Calculated values of band gap and maximum atomic spin moment are reported here for 15 crystals that contain nickel. All calculations used PBE+U as implemented in VASP. The geometries were taken from a previous relaxation with PBE.

| crystal | structure | band gap (eV) | max. spin moment of an atom (μB) |
|---|---|---|---|
| Sr3Ni2O5 | Immm | 0.00 | 1.074 |
| CsNiCl3 | P6_3/mmc | 3.41 | 1.743 |
| CsRbNi2Cl6 | P-6m2 | 3.37 | 1.742 |
| Sr2FeNiO6 | P4/mmm | 0.00 | 3.583 |
| NiF2 | rutile | 4.75 | 1.839 |
| Nd2NiO4 | I4/mmm | 0.00 | 2.863 |
| Sr4Fe2NiPtO12 | I4/mmm | 0.00 | 3.613 |
| RbKNiO2 | Cmcm | 2.80 | 1.524 |
| Rb3KNi2O4 | Amm2 | 2.76 | 1.536 |
| LaNi2BO6 | R32 | 0.00 | 1.679 |
| VAlNi2O6 | R3 | 1.24 | 1.789 |
| Rb3KNiHgO4 | Amm2 | 2.24 | 1.544 |
| RbK3Ni2O4 | Amm2 | 2.77 | 1.525 |
| RbNiCl3 | P6_3/mmc | 3.31 | 1.740 |
| NiCO3 | R-3c | 3.89 | 1.822 |

Maximum atomic spin moment and band gap show no consistent connection in these data. With almost equal maximum atomic spin moment values, 1.789 μB for VAlNi2O6 and 1.822 μB for NiCO3, the two differ clearly in band gap: 1.24 eV against 3.89 eV.